### Table of density and volume per atom for crystals that contain indium

Calculated with PBEsol+D3 in SIESTA, the density and volume per atom of 8 crystals that contain indium are collected in the table below. Mean atomic masses in the table follow from the formulas and are not results of the calculations.

```
crystal     structure  density (g/cm³)  volume per atom (Å³)  mean atomic mass (u)
GaInN2            R3m            6.568                  13.4                  53.1
InCuSe2         I-42d            5.864                  23.8                  84.1
Ga2InAs3       P6_3mc            5.394                  24.6                  79.8
AlGaIn2As4        R3m            5.130                  25.3                  78.3
In4AsP3         P-43m            4.994                  26.1                  78.4
GaInSbP            Pm            5.196                  26.9                  84.3
GaInSb2          P3m1            5.646                  31.5                 107.0
GaInTe2         P-6m2            5.701                  32.0                 109.9
```

The largest volume per atom in the table belongs to GaInTe2 (32.0 Å³), the smallest to GaInN2 (13.4 Å³). Where the mean atomic mass is higher, the volume per atom tends to be larger too. InCuSe2 and AlGaIn2As4 go against this tendency. The mean atomic mass of InCuSe2 is higher (84.1 u against 78.3 u), but its volume per atom is smaller (23.8 Å³ against 25.3 Å³).